Crystals of space group Pm-3m compared by elastic constant C11 and minimum optical phonon frequency

The table lists elastic constant C11 and minimum optical phonon frequency for 20 crystals of space group Pm-3m, all calculated with SevenNet-0 in SevenNet 0.13.0.

| crystal | C11 (GPa) | min. optical phonon at Γ (cm⁻¹) |
|---|---|---|
| In8Ag3Au | 52.4 | 30.3 |
| Ba3InO | 61.7 | 46.1 |
| MnSn3Te4 | 85.7 | -82.0 |
| Zn4Te3Se | 88.8 | -98.9 |
| Li3IrN | 98.8 | 124.6 |
| MgZn3Se4 | 102.9 | 25.8 |
| Eu3GaO | 104.0 | 47.0 |
| Mg3ZnSe4 | 105.2 | 39.9 |
| Sr3PbF8 | 107.9 | 79.7 |
| Ca3PbF8 | 132.1 | 74.7 |
| Gd3ZnC | 150.9 | 55.0 |
| CoPd3Si8 | 154.4 | 10.7 |
| Pd3PtSi8 | 159.0 | 56.3 |
| CoNi3W8 | 233.8 | -60.7 |
| Mg3ZnO4 | 234.8 | 165.9 |
| CoNi3Pt8 | 266.3 | -41.4 |
| Cr3GaP | 332.4 | -144.5 |
| Cr3GaN | 370.9 | 61.1 |
| V4N | 433.6 | 102.8 |
| Zr3HfN4 | 471.5 | 50.6 |

Comparing the elastic constant C11 with the minimum optical phonon frequency row by row gives no clear pattern.

Where the table gives a phonon frequency below zero, that frequency is in fact imaginary, so the structure cannot be stable in this form.